### Crystals of four elements, computed volume per atom and density

This entry records calculated volume per atom and density for 12 crystals of four elements. All values were obtained with PET-OMAD-S+D3(BJ) as implemented in UPET 0.3.1.

```
crystal       structure  volume per atom (Å³)  density (g/cm³)
NaAlSi2N4           I-4                 10.22              3.3
NaLiNb2O6            R3                 11.08              4.7
WMo3Se5S3          P3m1                 17.81              7.5
KMgScN2           P-4m2                 18.08              2.5
Mo2TeSe2S           R3m                 18.95              7.4
Zr3HfPb4S12          Pm                 21.38              6.5
Ga4In4As7P           Pm                 24.20              5.5
GaAg2BTe4           I-4                 25.84              6.5
In5SbAs2P2        I-4m2                 27.35              5.5
ZnCdHgTe3          Imm2                 30.98              6.8
ZnIn2SnSb4        I-42m                 31.55              5.9
Cs2Pb2Br3Cl3         Cm                 36.79              4.6
```

The highest density in the table belongs to WMo3Se5S3, at 7.5 g/cm³. The lowest belongs to KMgScN2, at 2.5 g/cm³. The density and the volume per atom do not appear to be related in any clear way here. Dividing the mean atomic mass, in u, by the volume per atom, in Å³, gives the density once the result is multiplied by 1.6605 to obtain g/cm³. The 3 crystals that contain sulfur have a mean density of 7.1 g/cm³, the remaining ones a mean of 5.0 g/cm³.

Whether each of these crystals can be made is not settled by such calculations, and several exist only on paper.